# Formation energy and volume per atom of crystals of space group P6_3mc

Calculated values only: formation energy and volume per atom of 10 crystals of space group P6_3mc, obtained with SevenNet at the SevenNet-l3i5+D3(BJ) level. Mean atomic mass follows from the chemical formula alone and is given for comparison.

| crystal | mean atomic mass (u) | formation energy (eV/atom) | volume per atom (Å³) |
|---|---|---|---|
| CdI2 | 122 | -0.8620 | 35.551 |
| GaInTe2 | 110 | -0.2659 | 32.512 |
| HgCdSe2 | 118 | -0.3575 | 29.229 |
| GaInSe2 | 86 | -0.4938 | 26.975 |
| GaInS2 | 62 | -0.6338 | 23.992 |
| MoSeS | 69 | -0.8384 | 18.422 |
| ZrSiC2 | 36 | 0.0842 | 13.498 |
| Ga2InN3 | 49 | -0.3514 | 12.881 |
| TiSiC2 | 25 | -0.1093 | 11.686 |
| SiC | 20 | -0.3146 | 10.268 |

In general, volume per atom and mean atomic mass go up together here, with a few departures. GaInTe2 and HgCdSe2 go against this: GaInTe2 has the larger volume per atom (32.512 Å³ against 29.229 Å³), yet its mean atomic mass is lower, 110 u against 118 u.

Series with one element replaced by the next heavier one in its group: GaInS2 23.992 Å³, GaInSe2 26.975 Å³, GaInTe2 32.512 Å³. The volume per atom increases at each step. The 3 crystals that contain carbon have a mean volume per atom of 11.817 Å³. The others average 25.652 Å³.